Films that contain lanthanum: ionisation energy and band gap

The table below lists the ionisation energy and band gap of 9 films that contain lanthanum, calculated with HSE06 in the unnamed code.

```
crystal           crystal structure    film  ionisation energy (eV)  band gap (eV)
LaNbO4(101)                  I4_1/a   4.9 Å                    7.71           5.78
La2MgMnO6(11-20)                R-3  11.0 Å                    6.98           3.23
LaTaO4(110)                  Cmc2_1  11.4 Å                    6.66           5.60
LaBiO4(001)                    C2/c   6.2 Å                    6.49           2.36
La2MgHfO6(11-20)                R-3   5.7 Å                    6.39           4.87
La2SeNF(110)                   C2/m  15.1 Å                    4.91           3.03
LaBiTeO2(100)                  I4mm   8.1 Å                    4.19           2.07
LaZnPO(100)                  P4/nmm   8.0 Å                    4.18           2.05
LaAs2(001)                   P2_1/c  20.3 Å                    3.80           0.58
```

The ionisation energy was highest for LaNbO4(101) (7.71 eV) and lowest for LaAs2(001) (3.80 eV). A larger band gap mostly went together with a higher ionisation energy. Against the tendency, LaTaO4(110) shows a larger band gap than La2MgMnO6(11-20) (5.60 eV vs. 3.23 eV), while its ionisation energy is lower (6.66 eV vs. 6.98 eV).